Survey of density, volume per atom and band gap across crystals that contain lithium

The following 9 crystals that contain lithium were calculated with PBE. The program was VASP. The table shows their density, volume per atom and band gap. One column differs in kind. The mean atomic mass follows from the formula and is not a calculated result.

```
crystal     structure  density (g/cm³)  volume per atom (Å³)  band gap (eV)  mean atomic mass (u)
LiHgSi12       P6/mmm              2.2                29.848            0.0                  38.9
Li4ICl3         Pm-3m              2.7                20.006            5.3                  32.6
Li4AsI         I4/mmm              2.8                22.670            0.0                  38.3
LiNbO3           Cmcm              3.4                14.307            3.4                  29.6
LiCuH2          I-42d              3.5                 8.610            1.9                  18.1
LiTi2O4        spinel              3.7                10.772            0.0                  23.8
NaLiTaNbO6         Cm              4.2                15.811            3.6                  40.0
Li2TaVO6         P4/m              5.3                10.693            0.8                  34.2
LiCo6P4         P-6m2              6.5                11.195            0.0                  44.0
```

For these crystals, the band gap and the mean atomic mass appear to be unrelated.